Minimum direct gap and density for crystals that contain indium

This table holds calculated minimum direct gap and density for 13 crystals that contain indium. The method was optB88-vdW, and the program was VASP 6.6.1.

| crystal | structure | minimum direct gap (eV) | density (g/cm³) |
|---|---|---|---|
| ScInN2 | R-3m | 2.4 | 6.39 |
| YScInN3 | P3m1 | 2.1 | 6.19 |
| AlInO3 | Imma | 1.9 | 6.18 |
| Al2InN3 | I-4m2 | 1.7 | 4.79 |
| In2O3 | R-3c | 1.1 | 7.03 |
| InBN2 | R3m | 0.8 | 5.94 |
| InBN2 | P-4m2 | 0.7 | 6.28 |
| YInGe2Te5 | P3m1 | 0.7 | 5.89 |
| In2BP3 | Imm2 | 0.6 | 4.48 |
| Li2InRhO4 | P-3m1 | 0.5 | 4.79 |
| AlIn2N3 | P6_3mc | 0.4 | 5.85 |
| InP | zinc blende | 0.3 | 4.59 |
| In4SeC2S | I-4 | 0.3 | 5.63 |

A higher density usually goes with a larger minimum direct gap in this table. Compare InBN2 (P-4m2) and Al2InN3. InBN2 (P-4m2) has the higher density, 6.28 g/cm³ against 4.79 g/cm³. Its minimum direct gap, 0.7 eV, is still smaller than the 1.7 eV of Al2InN3. The density hardly separates AlInO3 (6.18 g/cm³) from InBN2 (P-4m2) (6.28 g/cm³). The minimum direct gap does, at 1.9 eV and 0.7 eV.